**Calculated Young's modulus and volume per atom for crystals that contain cobalt**

The Young's modulus and volume per atom below were calculated for 13 crystals that contain cobalt with MEAM, using LAMMPS.

| crystal | structure | Young's modulus (GPa) | volume per atom (Å³) |
|---|---|---|---|
| CoCu2 | fluorite | 128 | 13.984 |
| Al7Co2Ni5 | P2/m | 220 | 11.918 |
| Al2CoNi | Pmma | 212 | 11.857 |
| Mn2Fe4CoNi | Pmmm | 176 | 11.672 |
| CoCu | WC type | 172 | 11.612 |
| Mn2Fe3Co3 | Pmma | 161 | 11.494 |
| Fe2CoNi3 | C2 | 207 | 11.360 |
| FeCo3 | C2/m | 203 | 11.298 |
| MnFe2Co2Ni7 | P-4m2 | 223 | 11.257 |
| MnCo2Ni | Pmma | 197 | 11.216 |
| Co5Ni | P2/m | 234 | 11.027 |
| Co3Ni | Cu3Au type | 256 | 10.998 |
| CoNi5 | C2/m | 241 | 10.966 |

Young's modulus and volume per atom mostly run opposite: a higher Young's modulus usually comes with a smaller volume per atom. Al7Co2Ni5 and Mn2Fe3Co3 are an exception. With 220 GPa against 161 GPa, Al7Co2Ni5 has the higher Young's modulus, yet its volume per atom of 11.918 Å³ is larger than the 11.494 Å³ of Mn2Fe3Co3.